For 6 crystals of space group Cmmm that contain nitrogen, the mean nearest-neighbour distance, lattice parameter c and lattice parameter b were calculated with GFN1-xTB, using tblite. The results are given in the table below.

```
crystal  mean nearest-neighbour distance (Å)   c (Å)   b (Å)
Ti4CN3                                  2.10  2.9785   8.433
ScTi3N4                                 2.08  2.9799   8.474
HfTi3N4                                 2.08  3.0201   8.408
Ga4As3N                                 2.51  3.6343  10.354
Ti8CN7                                  2.08  4.1968  11.894
Ti3CN2                                  2.09  4.2208  12.689
```

Of all crystals listed, Ti3CN2 has the largest lattice parameter c (4.2208 Å), while Ti4CN3 has the smallest (2.9785 Å). The lattice parameter b broadly follows the lattice parameter c: where the lattice parameter c is larger, the lattice parameter b is mostly larger too. One exception concerns HfTi3N4 and Ti4CN3. The lattice parameter c is larger for HfTi3N4 (3.0201 Å) than for Ti4CN3 (2.9785 Å), while the lattice parameter b of HfTi3N4, at 8.408 Å, is smaller than that of Ti4CN3, at 8.433 Å. Averaged over the 3 crystals that contain carbon, the lattice parameter c is 3.7987 Å. For the remaining crystals the mean is 3.2114 Å.